For 13 crystals of three elements, mean nearest-neighbour distance, elastic constant C13 and elastic constant C12 were computed at the PET-OMAD-S+D3(BJ) level with UPET, as listed below. Mean atomic mass comes from the formula, not from the calculations.

```
crystal           mean atomic mass (u)  mean nearest-neighbour distance (Å)  C13 (GPa)  C12 (GPa)
GeSn3O8 (R-3)                       46                                 1.97      116.8     160.97
Sc5Al2N7 (R-3m)                     27                                 2.15      111.7     119.29
CaAl2S4 (spinel)                    32                                 2.45       66.9      95.84
Ga4InN5 (I-4m2)                     46                                 1.96      142.5      66.84
Al2AsP (P3m1)                       40                                 2.37       44.1      66.22
Al4InP5 (R3m)                       38                                 2.36       48.5      57.59
AlGa2P3 (P3m1)                      43                                 2.34       46.3      56.29
AlIn2P3 (P3m1)                      58                                 2.43       44.3      52.54
Zn5TeS4 (R3m)                       58                                 2.32       44.2      52.07
W4Te3Se5 (P3m1)                    126                                 2.56       24.4      35.75
Al2SeS (P-6m2)                      41                                 2.37       13.3      31.80
BiSbSe3 (R3m)                      114                                 2.83       39.3      27.39
AlGa2Sb3 (I-4m2)                    89                                 2.62       42.4      23.56
```

The elastic constant C13 ranges from 13.3 GPa for Al2SeS to 142.5 GPa for Ga4InN5. A higher elastic constant C12 tends to go with a higher elastic constant C13 in this set.

Compare Sc5Al2N7 with Ga4InN5: elastic constant C12 119.29 GPa and 66.84 GPa, elastic constant C13 111.7 GPa and 142.5 GPa. Here the higher elastic constant C12 comes with the lower elastic constant C13. The same holds for Al2AsP and AlGa2P3. With 66.22 GPa, Al2AsP has a higher elastic constant C12 than AlGa2P3 at 56.29 GPa, but its elastic constant C13 of 44.1 GPa is lower than the value of 46.3 GPa found for AlGa2P3. Ga4InN5: elastic constant C12 66.84 GPa, elastic constant C13 142.5 GPa. Al2AsP: elastic constant C12 66.22 GPa, elastic constant C13 44.1 GPa. Close in elastic constant C12, far apart in elastic constant C13. Mean elastic constant C13: 25.7 GPa for the 3 entries that contain selenium, 70.8 GPa for the rest.